## Values of Young's modulus and lattice parameter a for crystals of space group P2 that contain oxygen

The following table covers 17 crystals of space group P2 that contain oxygen. It shows their calculated Young's modulus and lattice parameter a, obtained with SevenNet-l3i5 in SevenNet.

```
crystal,Young's modulus (GPa),a (Å)
HfSiGe2O8,233,4.521
HfSi2GeO8,212,5.227
ScTa2AlO8,203,4.694
SiGeSnPbO8,195,4.537
LuTa2AlO8,178,4.767
Hf2TiRuO8,166,4.740
LuTa2InO8,163,4.958
Y2TaNbO8,160,5.161
LaYTa2O8,150,5.248
HfNbSi2O8,141,5.266
Co2WTeO8,138,4.720
Li6NbAsO8,124,5.072
ZrHfTiGeO8,123,5.478
LaLuTa2O8,106,5.201
ZnCdW2O8,93,4.911
TiSiO4,50,5.965
SnSiO4,42,5.844
```

The lattice parameter a is largest for TiSiO4 (5.965 Å) and smallest for HfSiGe2O8 (4.521 Å). For most crystals here, the lattice parameter a and the Young's modulus change in opposite directions. A larger lattice parameter a usually comes with a lower Young's modulus. The tendency does not hold everywhere. Take HfSi2GeO8 and Co2WTeO8. The lattice parameter a of HfSi2GeO8 is 5.227 Å and that of Co2WTeO8 is 4.720 Å, so HfSi2GeO8 has the larger lattice parameter a. Even so, the Young's modulus of HfSi2GeO8 is higher than that of Co2WTeO8, 212 GPa compared with 138 GPa. We should keep one limit in mind. These calculations cannot tell us whether every crystal here can actually be made, and some exist only on paper.